### Calculated values of mean nearest-neighbour distance, degree of spin polarisation near the Fermi level and net spin moment per atom across crystals that contain selenium

For 6 crystals that contain selenium, we calculated the mean nearest-neighbour distance, degree of spin polarisation near the Fermi level and net spin moment per atom with rev-vdW-DF2, using VASP 6.6.1, and the results are collected in the table below. The mean atomic mass is included for reference and is obtained from the formula alone, not from the calculations.

| crystal | structure | mean nearest-neighbour distance (Å) | degree of spin polarisation (%) | net moment per atom (μB) | mean atomic mass (u) |
|---|---|---|---|---|---|
| CrSeS | P3m1 | 2.395 | 76.10 | 0.711 | 54.34 |
| LiVP2Se6 | C2 | 2.313 | 100.00 | 0.200 | 59.37 |
| TiMnSe3 | R3m | 2.536 | 45.21 | 0.921 | 67.94 |
| Mn2SeI2O | Pmm2 | 2.420 | 38.49 | 1.359 | 76.44 |
| VSnSe4 | P2/m | 2.545 | 28.26 | 0.105 | 80.92 |
| VTeSe | P-6m2 | 2.600 | 24.11 | 0.266 | 85.84 |

The mean nearest-neighbour distance ranges from 2.313 Å for LiVP2Se6 up to 2.600 Å for VTeSe. In general, the mean nearest-neighbour distance is smaller where the degree of spin polarisation near the Fermi level is higher, although the trend is not strict. The trend does not hold for TiMnSe3 and Mn2SeI2O. Although the degree of spin polarisation near the Fermi level of TiMnSe3, 45.21 %, is higher than that of Mn2SeI2O, 38.49 %, its mean nearest-neighbour distance is larger, at 2.536 Å against 2.420 Å.